Using PBE+D3(BJ) in VASP, we calculated the effective hole mass, formation energy and volume per atom of 10 crystals of three elements, and the results are listed below.

\begin{tabular}{lrrrr}
\hline
crystal & structure & hole mass (mₑ) & formation energy (eV/atom) & volume per atom (Å³) \\
\hline
As2SeS2 & Cm & 0.27 & -0.168 & 21.324 \\
CdSbSe3 & C2/m & 0.29 & -0.176 & 27.193 \\
W2TeSe3 & Pmc2\_1 & 0.97 & -0.419 & 21.040 \\
In4Se3S & R3m & 0.12 & -0.500 & 28.524 \\
W2Se3S & P3m1 & 0.77 & -0.646 & 19.212 \\
Al3Se2S & Cm & 0.49 & -0.740 & 23.487 \\
Mo2Se3S & P-3m1 & 0.93 & -0.753 & 19.090 \\
Mo3Se2S4 & Cm & 0.78 & -0.894 & 18.165 \\
Mo3Se2S4 & P1 & 0.78 & -0.898 & 18.083 \\
Sc4Te3Se3 & P2/m & 0.27 & -1.414 & 25.932 \\
\hline
\end{tabular}

At the top end of the volume per atom range sits In4Se3S with 28.524 Å³, and at the bottom end sits Mo3Se2S4 (P1) with 18.083 Å³. A larger volume per atom mostly comes with a smaller effective hole mass in this table, though not in every case. Counterexample: W2TeSe3, volume per atom 21.040 Å³, effective hole mass 0.97 mₑ, against Mo3Se2S4 (Cm), volume per atom 18.165 Å³, effective hole mass 0.78 mₑ. The volume per atom is larger for W2TeSe3, the effective hole mass larger. Of the crystals listed, 3 contain molybdenum. Their mean volume per atom is 18.446 Å³, while the others have a mean of 23.816 Å³. As2SeS2 and W2TeSe3 have nearly the same volume per atom (21.324 Å³ and 21.040 Å³), but their effective hole mass differs clearly: 0.27 mₑ against 0.97 mₑ.